### Table of shear modulus, elastic constant C12 and volume per atom for crystals that contain phosphorus

Here we collect the shear modulus, elastic constant C12 and volume per atom of 18 crystals that contain phosphorus. The values come from calculations with PET-OMat-S, run in UPET 0.3.1.

| crystal | shear modulus (GPa) | C12 (GPa) | volume per atom (Å³) |
|---|---|---|---|
| NiReP (P-62m) | 101 | 207.0 | 12.1 |
| TaP (P-62m) | 39 | 155.7 | 18.0 |
| Cu2PbPN (P4/mmm) | 17 | 107.9 | 16.4 |
| AlBPN (P3m1) | 103 | 71.1 | 11.6 |
| InBPN (R3m) | 66 | 59.9 | 14.1 |
| GaB5As3P3 (P3m1) | 87 | 52.6 | 14.1 |
| AlGa2PN2 (I-4m2) | 70 | 51.0 | 13.9 |
| MnCrBiP (P3m1) | 34 | 50.9 | 17.5 |
| Al4In2AsP5 (P3m1) | 39 | 48.7 | 23.1 |
| InP (zinc blende) | 31 | 44.8 | 26.5 |
| NaLaPI (P4/mmm) | 23 | 41.9 | 30.4 |
| HgPSe2 (R-3m) | 14 | 38.9 | 22.2 |
| Al2BiP (R3m) | 27 | 32.3 | 26.6 |
| In4Sb3P (P3m1) | 19 | 30.2 | 34.0 |
| Ga7Sb6P (R3m) | 29 | 27.5 | 28.7 |
| In5As2P3 (I-4m2) | 29 | 21.6 | 27.7 |
| Na3P (P6_3/mmc) | 14 | 18.9 | 23.6 |
| K6AsP (P-6m2) | 6 | 12.9 | 37.4 |

The shear modulus ranges from 6 GPa for K6AsP to 103 GPa for AlBPN. There is an inverse trend between the volume per atom and the shear modulus. Crystals with a larger volume per atom mostly show a lower shear modulus. InP and Cu2PbPN go against this trend. InP has the larger volume per atom of the two, 26.5 Å³ against 16.4 Å³. Yet its shear modulus is higher: 31 GPa against 17 GPa. Ga7Sb6P likewise goes against the tendency when set beside HgPSe2. Its volume per atom of 28.7 Å³ exceeds the 22.2 Å³ of HgPSe2. However, the shear modulus of Ga7Sb6P is higher: 29 GPa, against 14 GPa for HgPSe2. A mean shear modulus of 85 GPa holds for the 3 crystals that contain boron. The other crystals have a mean shear modulus of 33 GPa.